Calculated degree of spin polarisation near the Fermi level, maximum atomic spin moment, density of states near the Fermi level and formation energy of crystals that contain ruthenium

Listed below are 11 crystals that contain ruthenium with their degree of spin polarisation near the Fermi level, maximum atomic spin moment, density of states near the Fermi level and formation energy. These are calculated values, obtained with PBEsol in VASP.

| crystal | structure | degree of spin polarisation (%) | max. spin moment of an atom (μB) | DOS within 0.2 eV of the Fermi level (states/eV per atom) | formation energy (eV/atom) |
|---|---|---|---|---|---|
| Ag3Ru | Cmmm | 9 | 0.7 | 0.758 | 0.365 |
| GaRu6Sn | P-6m2 | 3 | 0.2 | 1.465 | 0.165 |
| Co3Ru2W | P3m1 | 3 | 1.2 | 1.155 | 0.196 |
| Al2Ru5 | R-3m | 4 | 1.1 | 0.915 | -0.023 |
| Co2Cu2Ru | I4/mmm | 34 | 1.5 | 0.993 | 0.228 |
| SrHfRu2O6 | Fm-3m | 50 | 0.5 | 0.730 | -1.455 |
| MnRu2Si | Heusler | 94 | 2.8 | 0.575 | -0.468 |
| KLaZrRuO6 | F-43m | 70 | 1.4 | 0.268 | -2.512 |
| HgRu4Pb | P-6m2 | 14 | 0.9 | 1.234 | 0.743 |
| La2InRuO6 | I4/m | 98 | 0.7 | 0.545 | -2.321 |
| RuPbO3 | Imma | 21 | 0.7 | 0.742 | -1.054 |

The formation energy ranges from -2.512 eV/atom for KLaZrRuO6 to 0.743 eV/atom for HgRu4Pb. Crystals with a higher formation energy tend, on the whole, to have a higher density of states near the Fermi level as well. For Ag3Ru and GaRu6Sn the tendency is reversed. The formation energy is 0.365 eV/atom for Ag3Ru and 0.165 eV/atom for GaRu6Sn, while the density of states near the Fermi level is 0.758 states/eV per atom and 1.465 states/eV per atom, so that the density of states near the Fermi level of Ag3Ru is lower despite its higher formation energy. Of the crystals in the table, 4 contain oxygen. Their mean formation energy is -1.836 eV/atom, while that of the others is 0.172 eV/atom.

Please bear in mind that some of these crystals exist only on paper, and calculations of this kind cannot show whether all of them can be made.